**Crystals of space group Pmc2_1 compared by volume per atom, shear modulus, density and formation energy**

Listed below are 10 crystals of space group Pmc2_1, each with its volume per atom, shear modulus, density and formation energy, all calculated with PET-OMat-S as implemented in UPET.

```json
[
  {"crystal": "ZrPdSi2", "volume per atom (Å³)": 16.5, "shear modulus (GPa)": 46.71, "density (g/cm³)": 6.39, "formation energy (eV/atom)": -0.56},
  {"crystal": "FeNiGe2", "volume per atom (Å³)": 13.4, "shear modulus (GPa)": 62.71, "density (g/cm³)": 8.03, "formation energy (eV/atom)": -0.17},
  {"crystal": "Al4FeOs", "volume per atom (Å³)": 13.7, "shear modulus (GPa)": 74.48, "density (g/cm³)": 7.17, "formation energy (eV/atom)": -0.37},
  {"crystal": "CoPdGe2", "volume per atom (Å³)": 14.8, "shear modulus (GPa)": 54.12, "density (g/cm³)": 8.70, "formation energy (eV/atom)": -0.33},
  {"crystal": "Fe2TeC", "volume per atom (Å³)": 12.9, "shear modulus (GPa)": 54.37, "density (g/cm³)": 8.11, "formation energy (eV/atom)": 0.44},
  {"crystal": "GaIr2Ge", "volume per atom (Å³)": 15.5, "shear modulus (GPa)": 63.40, "density (g/cm³)": 14.11, "formation energy (eV/atom)": -0.29},
  {"crystal": "Ta3NbPt2", "volume per atom (Å³)": 17.6, "shear modulus (GPa)": 40.96, "density (g/cm³)": 16.16, "formation energy (eV/atom)": -0.33},
  {"crystal": "NiIrSi2", "volume per atom (Å³)": 13.3, "shear modulus (GPa)": 81.90, "density (g/cm³)": 9.57, "formation energy (eV/atom)": -0.58},
  {"crystal": "TiPtSi2", "volume per atom (Å³)": 15.4, "shear modulus (GPa)": 51.67, "density (g/cm³)": 8.07, "formation energy (eV/atom)": -0.58},
  {"crystal": "CoAgGe2", "volume per atom (Å³)": 16.0, "shear modulus (GPa)": 33.30, "density (g/cm³)": 8.10, "formation energy (eV/atom)": 0.00}
]
```

The shear modulus ranges from 33.30 GPa for CoAgGe2 to 81.90 GPa for NiIrSi2. Crystals with a higher shear modulus tend, on the whole, to have a smaller volume per atom.

One departure concerns Al4FeOs and Fe2TeC. With a shear modulus of 74.48 GPa, Al4FeOs exceeds Fe2TeC (54.37 GPa), while its volume per atom, at 13.7 Å³, is larger than that of Fe2TeC, at 12.9 Å³. A similar exception is presented by GaIr2Ge and CoPdGe2. Of the two, GaIr2Ge has the higher shear modulus (63.40 GPa and 54.12 GPa, respectively), while its volume per atom of 15.5 Å³ is nonetheless larger than the value of 14.8 Å³ obtained for CoPdGe2.